**Mean nearest-neighbour distance and surface energy calculated for films with (10-10) faces**

The following table reports calculated mean nearest-neighbour distance and surface energy for 19 films with (10-10) faces, obtained with MACE-MPA-0 in MACE.

| crystal | crystal structure | film | mean nearest-neighbour distance (Å) | surface energy (J/m²) |
|---|---|---|---|---|
| NiPd(10-10) | R-3m | 3.8 Å | 2.492 | 1.6 |
| Nb2CO(10-10) | R-3m | 4.6 Å | 2.075 | 2.2 |
| HfAl2(10-10) | P6_3/mmc | 9.1 Å | 2.727 | 1.7 |
| Ge3C(10-10) | P6_3mc | 6.2 Å | 2.108 | 0.6 |
| W2Mo(10-10) | P-3m1 | 3.8 Å | 2.516 | 3.3 |
| WC(10-10) | NiAs type | 7.6 Å | 2.163 | 3.2 |
| Co2NiSi6(10-10) | P-3m1 | 9.7 Å | 2.285 | 1.6 |
| Ta2C(10-10) | CdI2 type | 5.4 Å | 2.116 | 3.1 |
| K2Ge2Pb2O7(10-10) | P-3 | 15.0 Å | 1.988 | 0.5 |
| Ru(10-10) | hcp | 11.8 Å | 2.641 | 2.9 |
| NbMnP2(10-10) | P-3m1 | 5.7 Å | 2.381 | 1.4 |
| NiCu2Ag(10-10) | P-3m1 | 9.2 Å | 2.511 | 0.9 |
| WN(10-10) | wurtzite | 10.0 Å | 2.006 | 1.8 |
| VAlC2(10-10) | P6_3mc | 5.7 Å | 1.946 | 1.5 |
| FeNi(10-10) | R-3m | 5.8 Å | 2.446 | 2.3 |
| ZnO(10-10) | wurtzite | 11.2 Å | 1.952 | 0.9 |
| ZrTaC2(10-10) | R-3m | 5.6 Å | 2.095 | 3.3 |
| MgAl(10-10) | R-3m | 3.5 Å | 2.858 | 0.8 |
| Co2Cu(10-10) | P-3m1 | 4.3 Å | 2.378 | 2.2 |

Averaged over the 3 crystals that contain tungsten, the surface energy is 2.8 J/m², against 1.7 J/m² for the others. No systematic correlation between the surface energy and the mean nearest-neighbour distance is apparent in these data.